### Results for crystals that contain rubidium: band gaps

Computed values of the band gaps are given for 14 crystals that contain rubidium. We used PBE within CP2K 2026.2. The geometries come from an earlier relaxation with PBEsol. We list the mean atomic mass for reference. It derives from the formula, not from the calculations.

\begin{tabular}{lrr}
\hline
crystal & band gap (eV) & mean atomic mass (u) \\
\hline
RbLaMg2O4 (P4/mmm) & 0.92 & 42.1 \\
Rb2GaAuH6 (Fm-3m) & 0.00 & 44.4 \\
RbGaO2 (Fd-3m) & 2.65 & 46.8 \\
RbLiTa2O6 (P4/mmm) & 2.27 & 55.0 \\
RbCl (rock salt) & 4.99 & 60.5 \\
RbOs2O6 (Fd-3m) & 0.00 & 62.4 \\
Rb8GeSnS8 (F-43m) & 2.02 & 62.9 \\
Rb2GaAuCl6 (Fm-3m) & 0.00 & 65.0 \\
RbLiCuBr4 (I-4m2) & 0.00 & 67.9 \\
RbHf2PCl6 (P4/mmm) & 0.00 & 68.6 \\
Rb4PdPtC4 (C2/m) & 1.30 & 69.1 \\
CsRbPdC2 (P3m1) & 1.57 & 69.8 \\
RbAuO2 (Cmcm) & 1.56 & 78.6 \\
RbBi2 (cubic Laves) & 0.00 & 167.8 \\
\hline
\end{tabular}

We find no clear trend between the mean atomic mass and the band gap. RbOs2O6 and Rb8GeSnS8 have nearly the same mean atomic mass, at 62.4 u and 62.9 u. Their band gaps differ clearly, at 0.00 eV and 2.02 eV.

With PBE, calculated band gaps tend to fall below measured values.